For 12 point defects in crystals that contain lead, maximum gap near the Fermi level, outward shift of the neighbours and defect formation energy were calculated with r2SCAN+rVV10 in the unnamed plane-wave code. The table sums up what came out.

| crystal | crystal structure | defect | max. gap near the Fermi level (eV) | mean outward shift of neighbours (Å) | defect formation energy (eV) |
|---|---|---|---|---|---|
| PbTiO3 | P4mm | Pb vacancy, +2% biaxial strain in the (001) plane, cell of 39 atoms | 2.18 | 0.09 | 5.308 |
| ScNbPb2O6 | Amm2 | Pb vacancy, cell of 29 atoms | 1.89 | 0.24 | 4.739 |
| BaTi2PbO6 | Imm2 | O vacancy (site 3 of 3), cell of 29 atoms | 1.94 | 0.08 | 5.751 |
| PbBr2 | P3m1 | Br-on-Pb antisite (site 2 of 3), cell of 36 atoms | 1.46 | 0.09 | 0.011 |
| MgPbTeSe | R3m | Te-on-Mg antisite, cell of 28 atoms | 0.66 | 0.20 | 3.436 |
| CaHf2PbO6 | Imm2 | O vacancy (site 1 of 3), cell of 39 atoms | 2.02 | 0.11 | 6.546 |
| Pb7TeSeS5 | R3m | Pb vacancy (site 4 of 7), cell of 41 atoms | 0.75 | 0.08 | 2.498 |
| Cd4PbS5 | C2/m | S vacancy (next to 4 Cd and 2 Pb), cell of 29 atoms | 0.41 | -0.08 | 3.057 |
| CdPbPF | P4/nmm | Cd-on-Pb antisite, cell of 32 atoms | 0.74 | -0.10 | 0.701 |
| SnPbTeS | R3m | Te vacancy, cell of 27 atoms | 0.51 | -0.20 | 2.142 |
| SnPb5Te4S2 | Pm | S-on-Te antisite (site 1 of 4), cell of 24 atoms | 0.52 | -0.14 | -0.345 |
| CaTi2PbO6 | P4mm | Ca-on-Ti antisite (site 2 of 2), cell of 40 atoms | 2.26 | 0.19 | 7.449 |

Sorting by defect formation energy mostly sorts by maximum gap near the Fermi level as well: crystals with a higher defect formation energy generally show a larger maximum gap near the Fermi level. Compare the S vacancy in Cd4PbS5 with the Br-on-Pb antisite in PbBr2: the S vacancy in Cd4PbS5 has the higher defect formation energy, 3.057 eV against 0.011 eV, and still its maximum gap near the Fermi level is smaller, 0.41 eV against 1.46 eV. The Te-on-Mg antisite in MgPbTeSe and the Pb vacancy in Pb7TeSeS5 do not follow the trend either. The defect formation energy of the Te-on-Mg antisite in MgPbTeSe is higher (3.436 eV versus 2.498 eV), while its maximum gap near the Fermi level is smaller (0.66 eV versus 0.75 eV for the Pb vacancy in Pb7TeSeS5). For defect formation energy, the range runs from -0.345 eV for the S-on-Te antisite in SnPb5Te4S2 up to 7.449 eV for the Ca-on-Ti antisite in CaTi2PbO6. If we split the table, the 5 crystals that contain oxygen come to 5.959 eV on average for defect formation energy, and the remaining ones to 1.643 eV.